The table lists the gap between filled and empty levels and maximum atomic spin moment of 16 point defects in crystals that contain oxygen, calculated with PBEsol+D3(BJ) in GPAW 26.7.0. Structural relaxation was carried out separately, with PBEsol, before these values were calculated.

```json
[
  {"crystal": "SnSiO4", "crystal structure": "C222_1", "defect": "12.5% P", "gap between filled and empty levels (eV)": 0.722, "max. spin moment of an atom (μB)": 0.311},
  {"crystal": "SiO2", "crystal structure": "P4_12_12", "defect": "Cu interstitial, cell of 25 atoms", "gap between filled and empty levels (eV)": 0.000, "max. spin moment of an atom (μB)": 0.235},
  {"crystal": "Si3GeO8", "crystal structure": "P2/m", "defect": "6.25% P", "gap between filled and empty levels (eV)": 0.127, "max. spin moment of an atom (μB)": 0.282},
  {"crystal": "Mg2SiO4", "crystal structure": "P-3m1", "defect": "12.5% N", "gap between filled and empty levels (eV)": 0.369, "max. spin moment of an atom (μB)": 0.266},
  {"crystal": "Al3GaO6", "crystal structure": "R3", "defect": "Pb-doped, cell of 40 atoms", "gap between filled and empty levels (eV)": 0.000, "max. spin moment of an atom (μB)": 0.236},
  {"crystal": "CdSeO3", "crystal structure": "Pnma", "defect": "25% Sb", "gap between filled and empty levels (eV)": 0.148, "max. spin moment of an atom (μB)": 0.207},
  {"crystal": "ZnSnO3", "crystal structure": "C2/m", "defect": "8.33% N", "gap between filled and empty levels (eV)": 0.272, "max. spin moment of an atom (μB)": 0.286},
  {"crystal": "Mg2ZnO3", "crystal structure": "P-3m1", "defect": "Au-doped, cell of 24 atoms", "gap between filled and empty levels (eV)": 0.034, "max. spin moment of an atom (μB)": 0.484},
  {"crystal": "CaLi2GeSO3", "crystal structure": "Cm", "defect": "Sb-doped, cell of 32 atoms", "gap between filled and empty levels (eV)": 0.192, "max. spin moment of an atom (μB)": 0.173},
  {"crystal": "Si2GeO6", "crystal structure": "C2", "defect": "Sb-doped, cell of 36 atoms", "gap between filled and empty levels (eV)": 0.631, "max. spin moment of an atom (μB)": 0.199},
  {"crystal": "LiAlO2", "crystal structure": "P4_12_12", "defect": "Al vacancy, cell of 31 atoms", "gap between filled and empty levels (eV)": 0.314, "max. spin moment of an atom (μB)": 0.370},
  {"crystal": "SiGe3O8", "crystal structure": "C2", "defect": "B-doped, cell of 48 atoms", "gap between filled and empty levels (eV)": 0.341, "max. spin moment of an atom (μB)": 0.181},
  {"crystal": "GeSnO4", "crystal structure": "Cmmm", "defect": "N-doped, cell of 24 atoms", "gap between filled and empty levels (eV)": 0.523, "max. spin moment of an atom (μB)": 0.292},
  {"crystal": "GeO2", "crystal structure": "P3_121", "defect": "Ge vacancy, cell of 26 atoms", "gap between filled and empty levels (eV)": 0.359, "max. spin moment of an atom (μB)": 0.618},
  {"crystal": "SiGeN2O", "crystal structure": "P2_1", "defect": "25% F", "gap between filled and empty levels (eV)": 0.466, "max. spin moment of an atom (μB)": 0.217},
  {"crystal": "GeC3O8", "crystal structure": "C2", "defect": "Sb-doped, cell of 24 atoms", "gap between filled and empty levels (eV)": 0.278, "max. spin moment of an atom (μB)": 0.169}
]
```

The maximum atomic spin moment ranges from 0.169 μB for Sb-doped GeC3O8 to 0.618 μB for the Ge vacancy in GeO2. Within this set, the gap between filled and empty levels and the maximum atomic spin moment vary largely independently of each other.